Here we compare 9 sheets that contain molybdenum by their minimum direct gap, electron affinity and ionisation energy. Every value comes from a PBE0@PBE calculation in GPAW 26.7.0. All calculations start from crystal structures that PBE+D3(BJ) has already relaxed.

| crystal | form | minimum direct gap (eV) | electron affinity (eV) | ionisation energy (eV) |
|---|---|---|---|---|
| ZrMo2O8 | 3 layers | 5.73 | 4.73 | 10.4 |
| CdMoTeO6 | single layer | 5.59 | 3.86 | 9.3 |
| WMoS4 | 4 layers | 2.75 | 3.61 | 5.8 |
| WMoSe4 | 3 layers | 2.36 | 3.31 | 5.5 |
| Mo2Se3S | 2 layers | 2.57 | 3.17 | 5.4 |
| MoTeSe | 4 layers | 2.51 | 3.16 | 4.6 |
| MoSeS | 2 layers | 2.81 | 3.06 | 5.1 |
| MoSe2 | single layer | 2.87 | 3.05 | 5.8 |
| WMoTe4 | single layer | 2.34 | 2.93 | 5.2 |

- Where the electron affinity is larger, the ionisation energy tends to be higher too.
- Compare Mo2Se3S with MoSe2. The electron affinity is larger for Mo2Se3S, 3.17 eV against 3.05 eV, and still the ionisation energy of Mo2Se3S is lower: 5.4 eV against 5.8 eV.
- No crystal here has an electron affinity above that of ZrMo2O8, 4.73 eV, and none falls below that of WMoTe4, 2.93 eV.
- The mean electron affinity reaches 3.15 eV in the 5 crystals that contain selenium and 3.78 eV in the remaining crystals.